The longitudinal speed of sound and elastic constant C11 of 12 crystals of space group I4/mmm that contain oxygen follow. They were calculated with SevenNet, using SevenNet-0.

| crystal | longitudinal speed of sound (km/s) | C11 (GPa) |
|---|---|---|
| Ca2Eu2As2O | 3.90 | 104.8 |
| Ce2InO2 | 4.25 | 120.3 |
| Ce2AsO2 | 4.26 | 160.4 |
| Ba3Ru2O7 | 4.73 | 135.4 |
| Li2Ta2PbO7 | 5.06 | 310.1 |
| Ba3V2O7 | 5.08 | 146.6 |
| Ba3Y2O5F2 | 5.08 | 147.7 |
| Hf2TiP2O | 5.22 | 229.4 |
| Ba3Sn2O7 | 5.27 | 192.0 |
| SrCaCo2O4 | 5.43 | 220.2 |
| Mn2CuO3 | 5.67 | 242.8 |
| Sr4Hf3O10 | 6.04 | 298.0 |

- There is a positive tendency. Where the elastic constant C11 is higher, the longitudinal speed of sound is mostly higher too.
- An exception: Li2Ta2PbO7 has a higher elastic constant C11 than Ba3Sn2O7 (310.1 GPa against 192.0 GPa). Its longitudinal speed of sound is lower all the same (5.06 km/s against 5.27 km/s).
- Ce2AsO2 is also an exception. Its elastic constant C11 is higher than that of Ba3V2O7, 160.4 GPa against 146.6 GPa. Yet its longitudinal speed of sound is lower: 4.26 km/s against 5.08 km/s.
- The elastic constant C11 is highest for Li2Ta2PbO7, 310.1 GPa, and lowest for Ca2Eu2As2O, 104.8 GPa.